## Films with (110) faces and their calculated work function and density of states near the Fermi level

For 8 films with (110) faces, we calculated the work function and density of states near the Fermi level with PBE, using VASP, and collect the results in the following table. We did not relax the structures again. They had already been relaxed with LDA.

\begin{tabular}{lrrrr}
\hline
crystal & crystal structure & film & work function (eV) & DOS within 0.2 eV of the Fermi level (states/eV per atom) \\
\hline
TiCu(110) & P4/mmm & 7.4 Å & 3.8 & 1.51 \\
CoNiSiGe(110) & P4mm & 4.4 Å & 4.8 & 0.79 \\
AlCo(110) & CsCl type & 7.9 Å & 4.9 & 0.65 \\
LaNiSi(110) & I4\_1md & 7.3 Å & 3.4 & 0.68 \\
Ti2Ag(110) & I4/mmm & 12.1 Å & 3.9 & 1.33 \\
Mg3Cu2O5(110) & – & 8 Å, Cu at the surface & 5.5 & 0.48 \\
Au(110) & fcc & 5.7 Å & 5.0 & 0.35 \\
AlRu(110) & CsCl type & 8.4 Å & 4.7 & 0.84 \\
\hline
\end{tabular}

At the two ends of the range in density of states near the Fermi level are TiCu(110), with 1.51 states/eV per atom, and Au(110), with 0.35 states/eV per atom. In most cases, a higher density of states near the Fermi level goes together with a smaller work function. Ti2Ag(110) is an exception to this trend: its density of states near the Fermi level is higher than that of LaNiSi(110) (1.33 states/eV per atom against 0.68 states/eV per atom), yet its work function is larger (3.9 eV against 3.4 eV).